**Minimum direct gaps across crystals that contain aluminium**

We calculated the minimum direct gaps of 10 crystals that contain aluminium with PBE+D3(BJ), using VASP 6.6.1, and collect the values below. Structures used here come from earlier relaxations with PBEsol. Mean atomic masses are taken from the formulas and do not depend on the calculations.

```
crystal    structure  minimum direct gap (eV)  mean atomic mass (u)
AlGa4As4N      I-4m2                    0.232                  62.0
Al2BSbAs2       Imm2                    1.418                  56.1
Al4AsP3           Cm                    1.704                  34.5
Al4C3           R-3m                    1.995                  20.6
AlP         wurtzite                    2.414                  29.0
AlGaO3        Pmn2_1                    2.570                  28.9
GaAlN2           R3m                    2.692                  31.2
AlPO4            I-4                    5.731                  20.3
Al2O3           R-3c                    5.996                  20.4
AlF3            R-3c                    7.818                  21.0
```

In most pairs of crystals, the one with the higher mean atomic mass has the smaller minimum direct gap. Compare GaAlN2 and Al4C3: the mean atomic mass is 31.2 u for GaAlN2 and 20.6 u for Al4C3, while the minimum direct gap is 2.692 eV and 1.995 eV. Against the tendency, the minimum direct gap of GaAlN2 is larger.

Likewise, AlF3 has a higher mean atomic mass than AlPO4 (21.0 u against 20.3 u), and still its minimum direct gap is larger: 7.818 eV for AlF3, 5.731 eV for AlPO4. The 3 crystals that contain arsenic have a mean minimum direct gap of 1.118 eV, the others one of 4.174 eV.